Calculated band gaps of crystals that contain chlorine

We calculate the band gaps of 8 crystals that contain chlorine with AM05, using Elk 10.4.9, and collect the results in the table below. All structures come from a prior relaxation with r2SCAN. The mean atomic mass is not a calculated result. It follows from the formula.

```
crystal,structure,mean atomic mass (u),band gap (eV)
CsTlCl3,cubic perovskite,89,0.00
CsGaCl3,cubic perovskite,62,0.00
CuCl,zinc blende,49,0.62
Cs2SnCl6,Fm-3m,66,2.68
Li4Cl3F,Pm-3m,19,5.89
LiCl,rock salt,21,6.34
Li2ClF,P4/mmm,17,6.54
Li4ClF3,Pm-3m,15,7.57
```

A mean band gap of 6.58 eV holds for the 4 crystals that contain lithium, against 0.83 eV for the remaining ones. As a rule, where the mean atomic mass is higher, the band gap is smaller. The tendency does not hold for Cs2SnCl6 and CsGaCl3. With 66 u against 62 u, Cs2SnCl6 has the higher mean atomic mass, yet its band gap (2.68 eV) is larger than that of CsGaCl3 (0.00 eV).

Band gaps calculated with AM05 are usually smaller than measured ones.